Values of elastic constant C33, mean nearest-neighbour distance and maximum zone-centre phonon frequency without LO shift are given for 11 crystals that contain indium. They were obtained from PBEsol calculations run in VASP.

| crystal | structure | C33 (GPa) | mean nearest-neighbour distance (Å) | max. phonon at Γ, no LO shift (cm⁻¹) |
|---|---|---|---|---|
| In3Br2Cl | P-6m2 | 40 | 3.19 | 146 |
| Ta3In | P4/mmm | 216 | 2.85 | 184 |
| In3AuSb2Te2 | P-4m2 | 60 | 2.77 | 177 |
| Al2GaInSb4 | R3m | 97 | 2.68 | 319 |
| In4SbAs3 | I-42m | 73 | 2.66 | 214 |
| InPt5P | P4/mmm | 353 | 2.53 | 351 |
| AlGa2In2As5 | R3m | 126 | 2.49 | 359 |
| NaInF4 | R-3m | 81 | 2.18 | 468 |
| Sr2InSbO6 | P4/mmm | 261 | 2.15 | 739 |
| ScInN2 | P-6m2 | 251 | 2.15 | 539 |
| InB2AsP2 | P3m1 | 242 | 2.09 | 707 |

The table shows a broad positive relation between maximum zone-centre phonon frequency without LO shift and elastic constant C33: a higher maximum zone-centre phonon frequency without LO shift usually accompanies a higher elastic constant C33. Counter to this, NaInF4 combines a higher maximum zone-centre phonon frequency without LO shift than Ta3In (468 cm⁻¹ against 184 cm⁻¹) with a lower elastic constant C33 (81 GPa against 216 GPa). InB2AsP2 and InPt5P also depart from the tendency. InB2AsP2 has the higher maximum zone-centre phonon frequency without LO shift (707 cm⁻¹ against 351 cm⁻¹), but its elastic constant C33, 242 GPa, is lower than that of InPt5P, 353 GPa. InPt5P has the highest elastic constant C33 in the table, 353 GPa. The lowest is that of In3Br2Cl, 40 GPa.